# The distance to the site's neighbours and substitution energy of aluminium-doped crystals that contain oxygen

Below are the distance to the site's neighbours and substitution energy of 17 aluminium-doped crystals that contain oxygen. All values come from calculations with PET-OMat-S in UPET.

```
crystal     crystal structure                      defect  mean distance to neighbours (Å)  substitution energy (eV)
SiCO4                  C222_1  Al-doped, cell of 24 atoms                             1.74                     -3.81
Zn2In2CdO6                R3m  Al-doped, cell of 44 atoms                             1.83                     -3.71
Zn3Cd2O5                  R3m  Al-doped, cell of 30 atoms                             1.83                     -3.11
Mg2ScGa3O8                 Cm  Al-doped, cell of 28 atoms                             1.87                     -2.99
GaAgO2                   R-3m  Al-doped, cell of 52 atoms                             1.95                     -2.88
ScGa2InO6                  R3  Al-doped, cell of 40 atoms                             1.97                     -2.87
MgZn2O3                    Cm  Al-doped, cell of 36 atoms                             1.81                     -2.63
ScZnInO4                  R3m  Al-doped, cell of 28 atoms                             2.04                     -2.32
ZrHfGe2O8                 I-4  Al-doped, cell of 24 atoms                             1.81                     -1.44
Mg3ZnO4                  Cmmm  Al-doped, cell of 32 atoms                             2.01                     -0.89
MgZnO2                  P-4m2  Al-doped, cell of 32 atoms                             1.82                     -0.21
Mg2SiSnO6                  R3  Al-doped, cell of 40 atoms                             1.95                      0.65
SiGeN2O                    Cm  Al-doped, cell of 30 atoms                             1.83                      0.74
SiGeO4                P-42_1m  Al-doped, cell of 24 atoms                             1.89                      0.88
LiInSi2O6                C2/c  Al-doped, cell of 40 atoms                             1.76                      1.64
SiO2                   C222_1  Al-doped, cell of 36 atoms                             1.75                      1.74
Li2SiO3                Cmc2_1  Al-doped, cell of 36 atoms                             1.77                      2.13
```

Sorting the crystals by substitution energy leaves the distance to the site's neighbours without any clear order, so the two appear unrelated in this set. With 2.04 Å, the distance to the site's neighbours of Al-doped ScZnInO4 is the largest in the table. The distance to the site's neighbours of Al-doped SiCO4, 1.74 Å, is the smallest.